# Crystals of space group Pm: net spin moments per atom

I ran r2SCAN calculations in VASP on 18 crystals of space group Pm, and the table below collects their net spin moments per atom. The geometries come from an earlier relaxation with PBEsol. Mean atomic masses come from the chemical formulas and are not part of the computed results.

| crystal | mean atomic mass (u) | net moment per atom (μB) |
|---|---|---|
| ZrHfTiNbO8 | 44.87 | 0.083 |
| La2ScTiO6 | 46.66 | 0.101 |
| MnCo2NiB4 | 34.34 | 0.140 |
| ZrHfV2O8 | 41.63 | 0.167 |
| TiNbV2S8 | 41.59 | 0.196 |
| Co4Si3Ge | 49.08 | 0.229 |
| Ta2NbVO8 | 52.81 | 0.239 |
| FeCo4W3P4 | 80.58 | 0.306 |
| V3PtSi4 | 57.53 | 0.361 |
| Mg2CdCoO4 | 35.49 | 0.375 |
| Co5Pd3 | 76.74 | 1.287 |
| CoRh | 80.92 | 1.319 |
| Fe3Co3Ni3Pd2Pt | 77.36 | 1.449 |
| Fe5Ni4Pt3 | 91.60 | 1.581 |
| Mn2Fe3Ni4Pt3 | 91.45 | 1.661 |
| Mn3Fe2Ni4Pt3 | 91.38 | 1.704 |
| Fe3Co4Pd | 63.71 | 1.991 |
| MnFe4Co3 | 56.89 | 2.378 |

I see a tendency for a larger net spin moment per atom to go with a higher mean atomic mass. It is not without exceptions. MnFe4Co3 and CoRh do not fit the tendency. With 2.378 μB against 1.319 μB, MnFe4Co3 has the larger net spin moment per atom, while its mean atomic mass of 56.89 u is lower than the 80.92 u of CoRh. The tendency also fails for Mg2CdCoO4 and La2ScTiO6. I get 0.375 μB and 0.101 μB for the net spin moment per atom, so Mg2CdCoO4 has the larger net spin moment per atom, but I get 35.49 u and 46.66 u for the mean atomic mass, so its mean atomic mass is lower. For net spin moment per atom, the range runs from 0.083 μB for ZrHfTiNbO8 up to 2.378 μB for MnFe4Co3.